Crystals that contain sulfur: band gaps

10 crystals that contain sulfur. Columns: band gaps. Values calculated with r2SCAN, run in the unnamed code. Crystal structures were relaxed with r2SCAN+rVV10 before these calculations. The mean atomic mass column comes from the formula, not from the calculations.

| crystal | band gap (eV) | mean atomic mass (u) |
|---|---|---|
| SiPS3 (Pc) | 1.9 | 31.0 |
| WS2 (P6_3/mmc) | 1.2 | 82.7 |
| Sb4Te3S3 (C2/m) | 0.0 | 96.6 |
| Nb2WTe2Se2S2 (P3m1) | 0.0 | 94.1 |
| Nb2WMoSe6S2 (Pm) | 0.0 | 83.6 |
| Zr2TaS6 (C2/m) | 0.0 | 61.8 |
| SnPS3 (Pc) | 2.2 | 49.2 |
| W4Te5S3 (Cm) | 0.9 | 122.5 |
| GePS3 (Pc) | 2.4 | 40.0 |
| NbWSe3S (Pmm2) | 0.0 | 91.0 |

Crystals with a larger band gap mostly have a lower mean atomic mass. Counterexample: band gap of W4Te5S3 is larger than that of Nb2WMoSe6S2 (0.9 eV, 0.0 eV), yet the mean atomic mass of W4Te5S3 is higher (122.5 u, 83.6 u). Crystals that contain phosphorus: 3, mean band gap 2.2 eV. All others: mean 0.3 eV.